The values in this table come from PBEsol calculations in VASP and cover the basal-plane lattice thermal conductivity at 300 K and mean nearest-neighbour distance of 9 crystals of space group I-4 that contain arsenic.

| crystal | basal-plane lattice thermal conductivity at 300 K (W/(m K)) | mean nearest-neighbour distance (Å) |
|---|---|---|
| InAsS4 | 1 | 2.2369 |
| BAsO4 | 37 | 1.5128 |
| AlAsS4 | 3 | 2.2044 |
| Zn2SiGeAs4 | 18 | 2.3982 |
| GaAsS4 | 3 | 2.2071 |
| Al4GaAs5 | 40 | 2.4575 |
| Hg2GeSnAs4 | 1 | 2.5257 |
| AlAsO4 | 8 | 1.7061 |
| Cd2GeSnAs4 | 7 | 2.5187 |

For the 3 crystals that contain sulfur, the mean basal-plane lattice thermal conductivity at 300 K comes to 2 W/(m K). The remaining crystals average 18 W/(m K). We find no clear link between the mean nearest-neighbour distance and the basal-plane lattice thermal conductivity at 300 K in this set.